The data set covers 7 films that contain aluminium. Their mean nearest-neighbour distance and surface energy are computed values, from MACE-MPA-0 calculations run in MACE.

```
crystal	crystal structure	film	mean nearest-neighbour distance (Å)	surface energy (J/m²)
Li3AlGa2O6(010)	Cm	13.8 Å	1.81	0.7
AlGaCu2O4(10-10)	P-3m1	12.6 Å	1.89	0.7
AlIn2P2N(11-20)	P3m1	5.8 Å	2.24	0.7
AlNiPdBi(110)	Pmn2_1	10.5 Å	2.53	0.8
TiAl3(100)	I4/mmm	9.6 Å	2.69	1.8
InAlSb2(11-20)	R3m	9.0 Å	2.72	0.4
Zn2Al5(100)	C2/m	9.4 Å	2.76	0.7
```

There is no discernible trend connecting surface energy with mean nearest-neighbour distance in this set. Across the set, mean nearest-neighbour distance ranges from 1.81 Å for Li3AlGa2O6(010) to 2.76 Å for Zn2Al5(100).